**Table of transverse speed of sound, formation energy and bulk modulus for crystals of four elements**

This memo covers 15 crystals of four elements. For each one the table gives the transverse speed of sound, formation energy and bulk modulus, calculated with PET-OMAD-S in UPET.

| crystal | structure | transverse speed of sound (km/s) | formation energy (eV/atom) | bulk modulus (GPa) |
|---|---|---|---|---|
| Ti2NbCN2 | P3m1 | 5.02 | -1.47 | 263.6 |
| Zr2HfTiN4 | P2/m | 3.97 | -1.94 | 247.1 |
| Zr5HfC3N3 | Cm | 4.33 | -1.52 | 231.7 |
| Ti4TaNbRu6 | Amm2 | 2.95 | -0.59 | 220.6 |
| VWSi2C4 | P3m1 | 3.47 | 0.09 | 219.1 |
| LaYRu6B4 | P6/mmm | 3.03 | -0.42 | 216.7 |
| Sc4AlInN6 | C2/m | 5.05 | -1.52 | 206.6 |
| Ta2NbAl2W3 | C2 | 2.57 | -0.10 | 200.7 |
| TiTaSi2Ge2 | F222 | 3.66 | -0.51 | 148.3 |
| ZnAl4As4S | R3m | 3.06 | -0.50 | 67.6 |
| Al3In3As5P | P3m1 | 2.51 | -0.30 | 61.5 |
| Al3GaSb3P | Pm | 2.58 | -0.18 | 56.1 |
| Al3Ga3Sb5P | Cm | 2.46 | -0.15 | 52.9 |
| AlGa2InSb4 | Pmm2 | 2.14 | -0.10 | 46.6 |
| CdSnBiSb | R3m | 1.22 | 0.05 | 36.6 |

Bulk modulus and transverse speed of sound broadly move together. Most crystals with a higher bulk modulus also have a higher transverse speed of sound. One exception is Ti4TaNbRu6: its bulk modulus is higher than that of TiTaSi2Ge2 (220.6 GPa against 148.3 GPa), yet its transverse speed of sound is lower (2.95 km/s against 3.66 km/s). Zr2HfTiN4 and Sc4AlInN6 do not follow the tendency either. With 247.1 GPa against 206.6 GPa, Zr2HfTiN4 has the higher bulk modulus, but its transverse speed of sound is lower, at 3.97 km/s compared with 5.05 km/s for Sc4AlInN6. No crystal in the table exceeds Sc4AlInN6 in transverse speed of sound (5.05 km/s), and none falls below CdSnBiSb (1.22 km/s). Taking only the 4 crystals that contain nitrogen, I get a mean transverse speed of sound of 4.59 km/s, compared with 2.70 km/s for all other entries.

Whether all of these crystals can actually be made is not something these calculations show. Some of them exist only on paper.